## Arsenic-doped crystals that contain selenium compared by distance to the site's neighbours, change in volume per atom and substitution energy

Below are SevenNet-0+D3(BJ) values of distance to the site's neighbours, change in volume per atom and substitution energy for 15 arsenic-doped crystals that contain selenium, obtained with SevenNet 0.13.0.

```
crystal,crystal structure,defect,mean distance to neighbours (Å),change in volume (%),substitution energy (eV)
Sb4Se3S3,Pm,"As-doped, cell of 40 atoms",2.7249,0.66,1.1
Mo4TeSe4S3,Pm,"As-doped, cell of 24 atoms",2.5440,0.17,0.9
ZrHf2Se3S3,P3m1,"As-doped, cell of 36 atoms",2.6998,1.13,2.3
Cd2SeS,Pm,"As-doped, cell of 32 atoms",2.5780,0.18,1.6
GaInTeSe,P3m1,"As-doped, cell of 32 atoms",2.4464,-1.12,0.6
InSe,P6_3/mmc,"As-doped, cell of 32 atoms",2.6110,0.58,1.3
Sb2TeSe2,R3m,"As-doped, cell of 35 atoms",2.9206,-0.58,0.7
MnBi2Te2Se2,Cm,"As-doped, cell of 28 atoms",2.8503,-0.47,0.9
Bi3Sb3Te5Se4,P1,"As-doped, cell of 30 atoms",2.8442,-0.13,0.9
Ga2SeS,P3m1,"As-doped, cell of 32 atoms",2.3906,0.11,1.2
W3MoSe3S5,P3m1,"As-doped, cell of 36 atoms",2.5355,0.36,0.9
Sb4Te5Se,R3m,"As-doped, cell of 40 atoms",2.8227,-0.46,0.7
MoTeSe,P-6m2,"As-doped, cell of 24 atoms",2.5503,0.19,0.8
WTeSe,P6_3mc,"As-doped, cell of 24 atoms",2.5508,0.02,0.8
ZrHf2Se4S2,Cm,"As-doped, cell of 27 atoms",2.6897,0.60,1.7
```

Among these crystals, As-doped ZrHf2Se3S3 shows the largest change in volume per atom and As-doped GaInTeSe the smallest, with 1.13 % and -1.12 %. A higher substitution energy tends to go with a larger change in volume per atom. One departure: As-doped Ga2SeS exceeds As-doped W3MoSe3S5 in substitution energy (1.2 eV against 0.9 eV), while its change in volume per atom of 0.11 % is smaller than the 0.36 % of As-doped W3MoSe3S5. The 8 crystals that contain tellurium have a mean change in volume per atom of -0.30 %, against 0.52 % for the rest.